For 10 crystals of space group Amm2 we list here the Young's modulus, bulk modulus and volume per atom, which were obtained from calculations with SevenNet-l3i5, carried out in SevenNet 0.13.0.

```
crystal	Young's modulus (GPa)	bulk modulus (GPa)	volume per atom (Å³)
Fe7NiB4	275	221.7	8.99
MnFe6Co	164	218.0	11.39
Y2AlRe2Sb	108	127.0	21.29
ZrHf3N2	155	176.1	15.76
Zr3Cu2Pd2Si2	120	142.2	16.38
Ba2TiPbO6	142	90.2	15.26
TiCo4Mo5Si6	169	204.6	13.25
Co4NiRu3	212	224.3	11.92
TiAl4Cu	67	98.8	15.20
Fe3Co5	200	185.0	11.17
```

Among these crystals the volume per atom is largest for Y2AlRe2Sb, at 21.29 Å³, and smallest for Fe7NiB4, at 8.99 Å³. Comparing the Young's modulus with the volume per atom, one finds that a higher Young's modulus goes with a smaller volume per atom in most of the table. Compare ZrHf3N2 and TiAl4Cu. Although the Young's modulus of ZrHf3N2 is higher (155 GPa against 67 GPa), its volume per atom (15.76 Å³) is larger than the 15.20 Å³ of TiAl4Cu. Grouping the crystals shows a mean volume per atom of 10.52 Å³ for the 3 that contain iron, set against 15.58 Å³ for all the others.